### Computed mean nearest-neighbour distance and density of states near the Fermi level of crystals of four elements

The table lists the mean nearest-neighbour distance and density of states near the Fermi level of 11 crystals of four elements, calculated with PBEsol in Quantum ESPRESSO 7.5. The mean atomic mass is not a result of the calculations but follows from the formula.

| crystal | structure | mean atomic mass (u) | mean nearest-neighbour distance (Å) | DOS within 0.2 eV of the Fermi level (states/eV per atom) |
|---|---|---|---|---|
| Mn4FeNiB4 | C2/m | 37.75 | 1.9645 | 0.895 |
| NaScRu2O6 | I-42m | 36.61 | 2.0022 | 0.622 |
| KScNb2O6 | I-42m | 36.59 | 2.0983 | 0.601 |
| TiTaPb2O6 | P4/mmm | 73.92 | 2.1330 | 0.296 |
| TiNb2CN2 | P3m1 | 45.62 | 2.1637 | 0.446 |
| TaNb2CN2 | P-6m2 | 67.80 | 2.2101 | 0.399 |
| LiBTeSe | Pmm2 | 56.08 | 2.2518 | 0.180 |
| Zr2TaC2N | P-3m1 | 66.90 | 2.2645 | 0.279 |
| AlIn2As2N | Imm2 | 70.08 | 2.3222 | 0.093 |
| HfPtRuSi2 | I-4m2 | 106.16 | 2.4548 | 0.351 |
| Zr2Hf3Si4N | R3m | 84.43 | 2.5479 | 0.442 |

The density of states near the Fermi level peaks at 0.895 states/eV per atom for Mn4FeNiB4 and bottoms out at 0.093 states/eV per atom for AlIn2As2N. Crystals with a higher density of states near the Fermi level mostly have a smaller mean nearest-neighbour distance. Compare Zr2Hf3Si4N with LiBTeSe: Zr2Hf3Si4N has the higher density of states near the Fermi level (0.442 states/eV per atom versus 0.180 states/eV per atom) but the larger mean nearest-neighbour distance (2.5479 Å versus 2.2518 Å).